Calculated band gap, mean nearest-neighbour distance and density of crystals of space group I-4m2 that contain sulfur

Here we compare 11 crystals of space group I-4m2 that contain sulfur by their band gap, mean nearest-neighbour distance and density. The values are not measured but calculated, with PBEsol in the unnamed plane-wave code.

```
crystal     band gap (eV)  mean nearest-neighbour distance (Å)  density (g/cm³)
MnZn2S3              1.73                                 2.32            4.038
Zn5TeS4              1.02                                 2.36            4.654
MnCd2S3              0.95                                 2.43            4.542
Zn2Cd3TeS4           0.36                                 2.45            5.015
Zn3Hg2SeS4           0.31                                 2.41            6.052
ZrHfS4               0.23                                 2.51            4.828
GeAs2Te2S2           0.00                                 2.66            5.387
GeSb2S4              0.00                                 2.68            4.700
CdHg4S5              0.00                                 2.54            7.076
LiIn2BiS2            0.00                                 2.54            5.294
MnHg2S3              0.00                                 2.44            6.569
```

On the whole, the mean nearest-neighbour distance is smaller where the band gap is larger, though the tendency is not without exceptions. The tendency has exceptions. One is ZrHfS4, which has a larger band gap than MnHg2S3 (0.23 eV against 0.00 eV) but a mean nearest-neighbour distance of 2.51 Å, larger than the 2.44 Å of MnHg2S3.

The mean band gap is 0.85 eV for the 4 crystals that contain zinc and 0.17 eV for the rest of the table. Along MnZn2S3 1.73 eV, MnCd2S3 0.95 eV, MnHg2S3 0.00 eV, where one element moves down its group while the rest stay the same, the band gap decreases step by step. The calculations leave open whether each of these crystals can be made, and some of them have so far existed only on paper.